Density and lattice parameter a for a set of crystals of space group P-4m2 that contain selenium

The following values of density and lattice parameter a were calculated for 7 crystals of space group P-4m2 that contain selenium with PBE+D3(BJ), using CP2K. The mean atomic mass is derived from the formula of each crystal and is not a calculated quantity.

```
crystal   mean atomic mass (u)  density (g/cm³)  a (Å)
Cd2TeSe                 107.85              5.6  4.492
HgCdSe2                 117.74              6.7  4.362
ZnCdTeSe                 96.09              5.6  4.314
Hg6SeS5                 120.23              7.5  4.231
Cd6SeS5                  76.14              4.9  4.188
Zn2TeSe                  84.33              5.5  4.178
Zn2SeS                   60.45              4.7  3.906
```

Of the crystals listed, Cd2TeSe has the largest lattice parameter a (4.492 Å) and Zn2SeS the smallest lattice parameter a (3.906 Å). As a rule, though with exceptions, the crystals with a larger lattice parameter a also have a higher mean atomic mass. The tendency does not hold for Cd2TeSe and Hg6SeS5. The lattice parameter a of Cd2TeSe is larger, 4.492 Å against 4.231 Å, but its mean atomic mass, 107.85 u, is lower than that of Hg6SeS5, 120.23 u. The 4 crystals that contain cadmium have a mean lattice parameter a of 4.339 Å, the others one of 4.105 Å.